# A table of crystals that contain sulfur with their effective hole mass, volume per atom and band gap

For 14 crystals that contain sulfur, the table gives the effective hole mass, volume per atom and band gap. These are calculated values, obtained with r2SCAN in VASP 6.6.1. We include the mean atomic mass for reference. It comes from the chemical formula, not from the calculations.

\begin{tabular}{lrrrrr}
\hline
crystal & structure & mean atomic mass (u) & hole mass (mₑ) & volume per atom (Å³) & band gap (eV) \\
\hline
ZnCd4Se2S3 & R3m & 76.91 & 0.4 & 25.57 & 1.05 \\
Ge4SnTe2S3 & R3m & 76.06 & 0.4 & 24.73 & 0.48 \\
WS3 & P4/ncc & 70.00 & 1.0 & 25.18 & 1.12 \\
ScInAg2S4 & I-4 & 62.97 & 2.1 & 24.39 & 1.92 \\
K2SnBiAsS6 & P3 & 61.20 & 1.1 & 27.12 & 1.47 \\
Mg3Te2S & C2/m & 60.03 & 0.4 & 23.30 & 0.90 \\
MgCd2S3 & Imm2 & 57.55 & 0.5 & 24.43 & 2.24 \\
Mg3CdTeS3 & P3m1 & 51.14 & 0.5 & 25.79 & 1.48 \\
Zn3Be2HgS6 & P3m1 & 50.59 & 0.6 & 18.78 & 1.35 \\
Na2SrSnS4 & I-42m & 47.57 & 1.3 & 25.39 & 2.96 \\
LuScAl2S6 & P2\_1/c & 46.62 & 0.7 & 20.07 & 1.24 \\
NaCaYCu2S4 & P-42m & 45.26 & 1.6 & 23.60 & 1.61 \\
Na3SbS4 & I-43m & 39.87 & 1.0 & 22.99 & 2.42 \\
Na2GeS3 & Cmc2\_1 & 35.80 & 1.4 & 24.82 & 2.94 \\
\hline
\end{tabular}

The band gap ranges from 0.48 eV for Ge4SnTe2S3 up to 2.96 eV for Na2SrSnS4. If we compare two crystals, the one with the larger effective hole mass will in most cases also have the larger band gap. One exception: WS3 has a larger effective hole mass than MgCd2S3 (1.0 mₑ against 0.5 mₑ), while its band gap is smaller (1.12 eV against 2.24 eV). Of the crystals in the table, 4 contain sodium. Their mean band gap is 2.48 eV, while that of the others is 1.32 eV.